**Computed volume per atom and density for a set of crystals that contain sodium**

The table below gives the volume per atom and density of 11 crystals that contain sodium, as calculated with PET-OMat-S in UPET 0.3.1.

| crystal | volume per atom (Å³) | density (g/cm³) |
|---|---|---|
| NaCoF4 (Cmmm) | 13.15 | 3.3 |
| NaLiZr4O8 (F-43m) | 13.82 | 4.5 |
| Na6AsPO8 (P23) | 13.96 | 2.8 |
| NaLaO2 (R-3m) | 16.49 | 4.9 |
| NaTiIN (R3m) | 18.73 | 4.7 |
| Na2CuCl3 (P-3m1) | 20.56 | 2.9 |
| Na2LiS3 (Amm2) | 21.05 | 2.0 |
| NaAs (P2_12_12_1) | 24.91 | 3.3 |
| RbK3Na4S4 (P-43m) | 30.41 | 1.9 |
| NaSbTe2 (P4/mmm) | 30.69 | 5.4 |
| Na3LiI4 (R-3m) | 32.91 | 3.7 |

No clear relation between the density and the volume per atom can be discerned in this table. In units of g/cm³, the density is 1.6605 times the mean atomic mass in u divided by the volume per atom in Å³. The volume per atom ranges from 13.15 Å³ for NaCoF4 to 32.91 Å³ for Na3LiI4.

Some of these crystals exist only on paper, and calculations of this type do not indicate whether all of them can be produced.